**Films that contain lanthanum: net spin moment per atom and density of states near the Fermi level**

Calculations with PBE in Quantum ESPRESSO were carried out for 8 films that contain lanthanum, and the resulting net spin moment per atom and density of states near the Fermi level are tabulated below.

| crystal | crystal structure | film | net moment per atom (μB) | DOS within 0.2 eV of the Fermi level (states/eV per atom) |
|---|---|---|---|---|
| LaCoSi(100) | P4/nmm | 10.1 Å | 0.00 | 0.6 |
| LaCo2As2(101) | I4/mmm | 11.4 Å | 0.18 | 0.7 |
| LaMnFeGe2(100) | I-4m2 | 8.2 Å | 0.81 | 0.8 |
| LaMnSi(100) | P4/nmm | 8.0 Å | 0.66 | 1.0 |
| LiLaVO4(100) | P4/nmm | 7.6 Å | 0.14 | 0.3 |
| LaMnSi2(001) | Cmcm | 8.1 Å | 0.59 | 0.7 |
| NaLaNi2O4(010) | Amm2 | 3.6 Å | 0.04 | 0.3 |
| La2Ni2SiC3(010) | – | 9 Å, Si at the surface | 0.06 | 0.6 |

The net spin moment per atom mostly increases along with the density of states near the Fermi level. This does not hold for LaCoSi(100) and LiLaVO4(100). The density of states near the Fermi level of LaCoSi(100) is higher, 0.6 states/eV per atom against 0.3 states/eV per atom, while its net spin moment per atom is smaller, 0.00 μB against 0.14 μB.